Electron affinity and ionisation energy for a set of films with (100) faces that contain nitrogen

The table lists the electron affinity and ionisation energy of 6 films with (100) faces that contain nitrogen, calculated with r2SCAN+D3(BJ) in the unnamed plane-wave code.

| crystal | crystal structure | film | electron affinity (eV) | ionisation energy (eV) |
|---|---|---|---|---|
| GaAlN2(100) | P-4m2 | 4.7 Å | 3.7 | 5.50 |
| La4S3N2(100) | Pnnm | 13.6 Å | 2.3 | 3.02 |
| Sc4InN5(100) | C2/m | 18.4 Å | 3.3 | 3.28 |
| SiGeSnN4(100) | P2_1/m | 14.2 Å | 5.0 | 5.11 |
| NaScZn4N4(100) | P2/m | 11.5 Å | 2.5 | 3.71 |
| Al2GaInN4(100) | I-4 | 11.3 Å | 4.4 | 5.05 |

As a tendency, the electron affinity is larger where the ionisation energy is higher. Compare GaAlN2(100) and SiGeSnN4(100): GaAlN2(100) has the higher ionisation energy (5.50 eV, 5.11 eV), but the smaller electron affinity (3.7 eV, 5.0 eV). The highest ionisation energy belongs to GaAlN2(100), at 5.50 eV, and the lowest ionisation energy to La4S3N2(100), at 3.02 eV.